# Films with (111) faces: calculated work function, mean nearest-neighbour distance and density of states near the Fermi level

Calculations with PBEsol in Quantum ESPRESSO were carried out for 14 films with (111) faces, and the resulting work function, mean nearest-neighbour distance and density of states near the Fermi level are collected below.

| crystal | crystal structure | film | work function (eV) | mean nearest-neighbour distance (Å) | DOS within 0.2 eV of the Fermi level (states/eV per atom) |
|---|---|---|---|---|---|
| CoAu(111) | – | 8 Å, Au at the surface | 5.1 | 2.405 | 0.399 |
| Ti3Au(111) | Cu3Au type | 11.6 Å | 4.4 | 2.811 | 1.575 |
| ZnPt3(111) | Cu3Au type | 6.7 Å | 5.3 | 2.707 | 0.988 |
| Pd(111) | fcc | 6.7 Å | 5.4 | 2.745 | 2.423 |
| TaIn3(111) | – | 9 Å, Ta at the surface | 4.3 | 2.866 | 1.289 |
| Ge(111) | Pm-3m | 7.7 Å | 4.7 | 2.565 | 0.495 |
| In3Ag(111) | – | 9 Å, Ag at the surface | 4.1 | 2.920 | 0.362 |
| CuAu3(111) | Cu3Au type | 6.9 Å | 5.3 | 2.747 | 0.435 |
| Fe2Au(111) | – | 7 Å, Fe at the surface | 4.4 | 2.691 | 1.518 |
| Rh3Ir2(111) | – | 11 Å, Ir at the surface | 5.6 | 2.657 | 1.319 |
| Cr(111) | bcc | 4.9 Å | 4.2 | 2.238 | 1.311 |
| MgScAl2(111) | – | 8 Å, Al at the surface | 4.0 | 3.001 | 0.915 |
| CoPd(111) | – | 8 Å, Pd at the surface | 5.2 | 2.419 | 0.864 |
| Ti4Ta2Ni3(111) | – | 10 Å, Ta at the surface | 3.5 | 2.469 | 1.865 |

The mean nearest-neighbour distance and the work function do not appear to be related in any clear way here. The largest work function in the table is found for Rh3Ir2(111) (5.6 eV), the smallest for Ti4Ta2Ni3(111) (3.5 eV).